The table lists the c-axis product of resistivity and mean free path, c-axis Drude plasma energy, volume per atom and Fermi velocity of 6 crystals that contain silver, calculated with PBEsol in VASP.

| crystal | c-axis product of resistivity and mean free path (×10⁻¹⁶ Ω m²) | c-axis Drude plasma energy (eV) | volume per atom (Å³) | mean Fermi velocity (×10⁵ m/s) |
|---|---|---|---|---|
| GaCuAg (P3m1) | 9.148 | 8.28 | 14.7 | 9.8 |
| InAg2 (R-3m) | 9.977 | 8.27 | 18.7 | 11.5 |
| AgW2 (I4/mmm) | 12.436 | 4.90 | 15.9 | 5.8 |
| Cu2AgRu (I-4m2) | 13.214 | 2.89 | 13.3 | 1.7 |
| AgAuSn2 (P-3m1) | 14.279 | 6.18 | 22.5 | 10.5 |
| TiAgS2 (P-3m1) | 43.257 | 2.18 | 16.7 | 3.4 |

The volume per atom ranges from 13.3 Å³ for Cu2AgRu to 22.5 Å³ for AgAuSn2. Compared pair by pair, the crystal whose volume per atom is larger usually has the higher Fermi velocity too. The tendency does not hold for TiAgS2 and GaCuAg. Although TiAgS2 has a larger volume per atom (16.7 Å³ against 14.7 Å³), its Fermi velocity of 3.4 ×10⁵ m/s is lower than the 9.8 ×10⁵ m/s of GaCuAg.